# Computed band gap, mean nearest-neighbour distance and c-axis lattice thermal conductivity at 300 K across crystals of space group P-4m2

We calculated the band gap, mean nearest-neighbour distance and c-axis lattice thermal conductivity at 300 K for 15 crystals of space group P-4m2 using PBEsol in VASP 6.6.1, and the results are gathered in the table.

```json
[
  {"crystal": "GaInSb2", "band gap (eV)": 0.00, "mean nearest-neighbour distance (Å)": 2.7068, "c-axis lattice thermal conductivity at 300 K (W/(m K))": 11},
  {"crystal": "MgCd3O4", "band gap (eV)": 0.17, "mean nearest-neighbour distance (Å)": 2.1189, "c-axis lattice thermal conductivity at 300 K (W/(m K))": 8},
  {"crystal": "CdHgS2", "band gap (eV)": 0.19, "mean nearest-neighbour distance (Å)": 2.5324, "c-axis lattice thermal conductivity at 300 K (W/(m K))": 2},
  {"crystal": "ZnHgS2", "band gap (eV)": 0.48, "mean nearest-neighbour distance (Å)": 2.3874, "c-axis lattice thermal conductivity at 300 K (W/(m K))": 2},
  {"crystal": "YInN2", "band gap (eV)": 0.52, "mean nearest-neighbour distance (Å)": 2.2019, "c-axis lattice thermal conductivity at 300 K (W/(m K))": 27},
  {"crystal": "ZnCdSe2", "band gap (eV)": 0.72, "mean nearest-neighbour distance (Å)": 2.5006, "c-axis lattice thermal conductivity at 300 K (W/(m K))": 7},
  {"crystal": "ZnCdTe2", "band gap (eV)": 0.82, "mean nearest-neighbour distance (Å)": 2.6846, "c-axis lattice thermal conductivity at 300 K (W/(m K))": 6},
  {"crystal": "Al5GaSb6", "band gap (eV)": 0.91, "mean nearest-neighbour distance (Å)": 2.6663, "c-axis lattice thermal conductivity at 300 K (W/(m K))": 27},
  {"crystal": "GeSnC2", "band gap (eV)": 1.25, "mean nearest-neighbour distance (Å)": 2.0456, "c-axis lattice thermal conductivity at 300 K (W/(m K))": 102},
  {"crystal": "Ga3InP4", "band gap (eV)": 1.29, "mean nearest-neighbour distance (Å)": 2.3840, "c-axis lattice thermal conductivity at 300 K (W/(m K))": 33},
  {"crystal": "Al3InP4", "band gap (eV)": 1.43, "mean nearest-neighbour distance (Å)": 2.3931, "c-axis lattice thermal conductivity at 300 K (W/(m K))": 17},
  {"crystal": "Be4Te3Se", "band gap (eV)": 1.73, "mean nearest-neighbour distance (Å)": 2.3646, "c-axis lattice thermal conductivity at 300 K (W/(m K))": 36},
  {"crystal": "ScGa5N6", "band gap (eV)": 1.76, "mean nearest-neighbour distance (Å)": 1.9647, "c-axis lattice thermal conductivity at 300 K (W/(m K))": 39},
  {"crystal": "ScAlGa2N4", "band gap (eV)": 2.23, "mean nearest-neighbour distance (Å)": 1.9548, "c-axis lattice thermal conductivity at 300 K (W/(m K))": 30},
  {"crystal": "ScAl5N6", "band gap (eV)": 2.58, "mean nearest-neighbour distance (Å)": 1.9184, "c-axis lattice thermal conductivity at 300 K (W/(m K))": 42}
]
```

There is a general tendency for a larger band gap to go with a higher c-axis lattice thermal conductivity at 300 K. Do not expect it to hold for every pair. There are exceptions, ScAlGa2N4 among them. Its band gap (2.23 eV) is larger than that of GeSnC2 (1.25 eV), while its c-axis lattice thermal conductivity at 300 K (30 W/(m K)) is lower than that of GeSnC2 (102 W/(m K)). The same kind of exception appears for ZnHgS2 and GaInSb2. The band gap of ZnHgS2 is larger (0.48 eV against 0.00 eV for GaInSb2), and still its c-axis lattice thermal conductivity at 300 K is lower, with 2 W/(m K) compared with 11 W/(m K). A mean c-axis lattice thermal conductivity at 300 K of 6 W/(m K) is found for the 4 crystals that contain cadmium, against 33 W/(m K) for the remaining ones.